**Calculated surface energy, mean nearest-neighbour distance, ionisation energy and minimum direct gap of films that contain aluminium**

The following table reports calculated surface energy, mean nearest-neighbour distance, ionisation energy and minimum direct gap for 8 films that contain aluminium, obtained with r2SCAN in the unnamed plane-wave code.

```
crystal           crystal structure    film  surface energy (J/m²)  mean nearest-neighbour distance (Å)  ionisation energy (eV)  minimum direct gap (eV)
Sc5AlN6(100)                   C2/m   6.6 Å                   1.24                                2.132                     3.4                      0.9
Al2GaInN4(100)                  I-4   4.5 Å                   2.48                                1.805                     4.6                      1.2
Al3GaP2N2(11-20)               P3m1   7.0 Å                   0.55                                2.014                     5.5                      1.8
AlInP2(110)                  Pmc2_1  10.4 Å                   0.75                                2.377                     5.6                      1.9
GaAlP2(11-20)                  P3m1   7.7 Å                   0.87                                2.319                     5.9                      2.2
Al2O3(11-20)                   R-3c   9.6 Å                   2.27                                1.821                     7.2                      4.0
ScAlMgO4(11-20)                 R3m   6.5 Å                   1.39                                1.882                     6.0                      4.4
YAlO3(11-20)                   R-3c   8.0 Å                   1.51                                1.927                     6.7                      4.6
```

A larger minimum direct gap is, for most of the crystals, accompanied by a higher ionisation energy. For ScAlMgO4(11-20) and Al2O3(11-20) the trend is reversed: ScAlMgO4(11-20) has the larger minimum direct gap of the two (4.4 eV against 4.0 eV), while its ionisation energy is lower (6.0 eV against 7.2 eV). A mean minimum direct gap of 4.3 eV is found for the 3 crystals that contain oxygen, and one of 1.6 eV for all others. Among the crystals considered, YAlO3(11-20) has the largest minimum direct gap (4.6 eV), whereas Sc5AlN6(100) has the smallest minimum direct gap (0.9 eV).